The table below lists the net spin moment per atom and mean nearest-neighbour distance of 12 films with (110) faces that contain nickel, all calculated with PBEsol in VASP.

| crystal | crystal structure | film | net moment per atom (μB) | mean nearest-neighbour distance (Å) |
|---|---|---|---|---|
| MnFeNi(110) | I4mm | 3.4 Å | 2.41 | 2.39 |
| Fe2Ni(110) | Cmme | 5.8 Å | 1.99 | 2.35 |
| Fe3CoNiPt(110) | P4mm | 5.6 Å | 1.92 | 2.43 |
| FeNi(110) | P4/mmm | 8.7 Å | 1.68 | 2.44 |
| Fe2NiPt(110) | Pmmm | 8.5 Å | 1.67 | 2.47 |
| MnCoNiPd(110) | Pmm2 | 4.2 Å | 1.65 | 2.41 |
| DyNiSb(110) | half-Heusler | 4.4 Å | 1.60 | 2.53 |
| CoNiPdPt(110) | P4mm | 5.6 Å | 0.90 | 2.55 |
| CoNiPt2(110) | Pmmm | 4.3 Å | 0.86 | 2.53 |
| CoNi2Cu2(110) | I4/mmm | 5.2 Å | 0.59 | 2.41 |
| NiPt(110) | P4/mmm | 5.7 Å | 0.52 | 2.56 |
| NiAg(110) | CsCl type | 12.7 Å | 0.17 | 2.57 |

On the whole, crystals with a larger net spin moment per atom have a smaller mean nearest-neighbour distance, though the rule is not strict. One pair that breaks the pattern is Fe2NiPt(110) and CoNi2Cu2(110). Although Fe2NiPt(110) has a larger net spin moment per atom (1.67 μB, compared with 0.59 μB for CoNi2Cu2(110)), its mean nearest-neighbour distance is larger (2.47 Å, compared with 2.41 Å). The mean nearest-neighbour distance spans the range from 2.35 Å for Fe2Ni(110) to 2.57 Å for NiAg(110).